We calculated the effective electron mass and band gap of 6 single layers with vdW-DF-cx, running the calculations in SIESTA 5.4.2. The table gathers the results. Before these calculations, the crystal structures had been relaxed with a different method, PBE+D3(BJ).

```
crystal	electron mass (mₑ)	band gap (eV)
Sc2Te3	0.47	0.467
Bi2Te3	0.10	1.147
BiSbTeSe2	0.11	0.975
Bi2Sb2Te5Se	0.10	0.919
WMoSeS3	0.46	1.797
In2SeS	0.21	1.798
```

The effective electron mass and the band gap do not follow each other in any clear way across these crystals. Scanning the band gap column, you will find the largest value for In2SeS, at 1.798 eV, and the smallest for Sc2Te3, at 0.467 eV.